Crystals that contain oxygen: band gaps

Using VASP 6.6.1 with r2SCAN, the band gaps were calculated for 10 crystals that contain oxygen, and the results are collected in the table below. Before these calculations, the crystal structures were relaxed with PBEsol, which is another method. The mean atomic mass in the table is not a result of the calculations. It follows directly from the formula of each crystal.

\begin{tabular}{lrrr}
\hline
crystal & structure & mean atomic mass (u) & band gap (eV) \\
\hline
EuSnCl2O2 & P4mm & 62.26 & 0.0 \\
NiO & rock salt & 37.35 & 0.5 \\
Sr2TiTaO6 & Fm-3m & 50.01 & 0.0 \\
HgPdPb2O4 & P4/mmm & 98.18 & 0.0 \\
Ba3CaTa2O9 & P-3m1 & 63.86 & 3.8 \\
Na2TaNbO6 & P4/mmm & 41.58 & 2.1 \\
La2MnAlO6 & P4/mmm & 45.57 & 0.0 \\
Zr2HfPb3O9 & Cmmm & 75.10 & 2.9 \\
W3MoO12 & P4/mmm & 52.47 & 0.5 \\
BaCaTiO4 & I4mm & 41.32 & 2.2 \\
\hline
\end{tabular}

Comparing the mean atomic mass with the band gap does not show a clear pattern in this table. Calculations of this kind say nothing about whether all of these crystals can be made, and a few of them are known only on paper.